Films with (11-20) faces that contain chlorine: electron affinity, band gap and ionisation energy

Below are the electron affinity, band gap and ionisation energy of 6 films with (11-20) faces that contain chlorine, each calculated with r2SCAN using VASP. All calculations start from structures relaxed with PBE.

```
crystal,crystal structure,film,electron affinity (eV),band gap (eV),ionisation energy (eV)
K2HCl(11-20),R-3m,4.3 Å,0.485,3.8,4.264
CsMgICl2(11-20),–,"7 Å, I at the surface",2.051,4.2,6.250
KNaCl2(11-20),R-3m,10.6 Å,1.173,5.1,6.250
CsMgCl3(11-20),–,"7 Å, Cl at the surface",1.486,5.6,7.112
CaClF(11-20),P6_3/mmc,7.8 Å,1.299,6.1,7.417
LiCl(11-20),wurtzite,13.7 Å,1.367,6.6,7.942
```

LiCl(11-20) has the highest ionisation energy here (7.942 eV), while K2HCl(11-20) has the lowest (4.264 eV). On the whole, the band gap follows the ionisation energy: a higher ionisation energy mostly comes with a larger band gap.